We ran PBE+D3(BJ) calculations in CP2K for 10 crystals of space group P-43m, and the table shows the resulting effective electron mass, mean nearest-neighbour distance and effective hole mass.

| crystal | electron mass (mₑ) | mean nearest-neighbour distance (Å) | hole mass (mₑ) |
|---|---|---|---|
| Zn4Te3Se | 0.09 | 2.56 | 0.187 |
| Zn4Te3S | 0.10 | 2.49 | 0.209 |
| Al4Sb3As | 0.17 | 2.56 | 0.181 |
| Al4Sb3P | 0.20 | 2.52 | 0.205 |
| Al4SbP3 | 0.23 | 2.41 | 0.288 |
| Al4AsP3 | 0.29 | 2.38 | 0.321 |
| Al4As3P | 0.37 | 2.41 | 0.266 |
| Li7AgO4 | 0.54 | 2.02 | 1.837 |
| Sr4H7F | 0.56 | 2.52 | 0.428 |
| KLi7O4 | 0.58 | 2.06 | 3.191 |

Among the crystals in the table, KLi7O4 has the largest effective hole mass at 3.191 mₑ, and Al4Sb3As has the smallest at 0.181 mₑ. There is a general trend in the table for the effective electron mass to be larger where the effective hole mass is larger. An example that goes the other way: the effective hole mass of Zn4Te3Se (0.187 mₑ) is larger than that of Al4Sb3As (0.181 mₑ), and still Zn4Te3Se has a smaller effective electron mass, 0.09 mₑ compared with 0.17 mₑ. Grouping the rows helps here: the crystals that contain aluminium, 5 in all, have a mean effective hole mass of 0.252 mₑ, and the others have a mean of 1.170 mₑ.